Calculated ionisation energy, electron affinity and minimum direct gap for films that contain aluminium

We now look at 8 films that contain aluminium. Their ionisation energy, electron affinity and minimum direct gap, as given below, come from LDA calculations carried out in GPAW. All structures had first been relaxed with PBEsol, and the calculations were then done on those structures.

| crystal | crystal structure | film | ionisation energy (eV) | electron affinity (eV) | minimum direct gap (eV) |
|---|---|---|---|---|---|
| Sc2Al3B5N10(11-20) | – | 7 Å, Sc at the surface | 3.4 | 1.55 | 1.851 |
| Y2Al3Ga5N10(11-20) | – | 8 Å, Y at the surface | 4.1 | 2.29 | 1.791 |
| Al2O3(0001) | R-3c | 6.5 Å | 7.5 | 2.33 | 5.202 |
| Sc2Al3Ga5N10(11-20) | – | 8 Å, Sc at the surface | 4.8 | 2.68 | 2.115 |
| AlGa2As2P(010) | Imm2 | 5.9 Å | 5.5 | 5.21 | 0.592 |
| AlIn2P3(010) | Cc | 18.2 Å | 5.5 | 4.36 | 1.410 |
| GaAlAs2(110) | Pmn2_1 | 3.6 Å | 5.0 | 4.74 | 0.290 |
| ScAlN2(010) | Pmmn | 4.4 Å | 4.2 | 2.77 | 1.432 |

Crystals with a larger electron affinity mostly have a smaller minimum direct gap, although this is a tendency rather than a strict rule. An exception appears with Al2O3(0001) and Sc2Al3B5N10(11-20). The minimum direct gap of Al2O3(0001) is larger (5.202 eV, against 1.851 eV for Sc2Al3B5N10(11-20)), even though Al2O3(0001) has the larger electron affinity (2.33 eV, against 1.55 eV). We see the same kind of departure when comparing Sc2Al3Ga5N10(11-20) with Y2Al3Ga5N10(11-20). Here Sc2Al3Ga5N10(11-20) has the larger electron affinity, 2.68 eV as opposed to 2.29 eV, and yet its minimum direct gap (2.115 eV) is larger than that of Y2Al3Ga5N10(11-20) (1.791 eV). Al2O3(0001) has the largest minimum direct gap of the table, 5.202 eV. At the other end is GaAlAs2(110), with 0.290 eV.